### Crystals of space group P-4m2 that contain nitrogen: calculated lattice parameter c, minimum optical phonon frequency and mean nearest-neighbour distance

Below are 14 crystals of space group P-4m2 that contain nitrogen. Their lattice parameter c, minimum optical phonon frequency and mean nearest-neighbour distance come from SevenNet-0 calculations carried out in SevenNet.

```
crystal	c (Å)	min. optical phonon at Γ (cm⁻¹)	mean nearest-neighbour distance (Å)
InBN2	4.7522	155.53	1.80
YGaN2	4.8468	149.72	2.10
GaInN2	4.8491	141.23	2.04
KMnCuN2	6.0362	66.95	2.10
KNbCuN2	6.1934	-51.73	2.24
Cu2NF	5.4813	-56.26	1.95
ScTaN2F2	5.3669	-65.46	2.01
TaInN2F2	5.3552	-69.22	2.08
LuTaN2F2	5.4031	-101.59	2.07
YTaN2F2	5.5102	-107.35	2.10
CsVCuN2	6.5493	-110.23	2.18
RbInCuN2	6.5298	-111.05	2.34
RbVCuN2	6.2859	-138.74	2.16
KVCuN2	6.0055	-166.74	2.14
```

A higher minimum optical phonon frequency tends to go with a smaller lattice parameter c in this table. The tendency does not hold for KMnCuN2 and TaInN2F2. Although KMnCuN2 has the higher minimum optical phonon frequency, 66.95 cm⁻¹ compared with -69.22 cm⁻¹, its lattice parameter c of 6.0362 Å is larger than the 5.3552 Å of TaInN2F2. Along KVCuN2 -166.74 cm⁻¹, RbVCuN2 -138.74 cm⁻¹, CsVCuN2 -110.23 cm⁻¹, where one element is replaced by the next in its group, the minimum optical phonon frequency grows step by step.

Some frequencies in this table are negative. A negative entry marks an imaginary frequency, so the structure is not stable as given.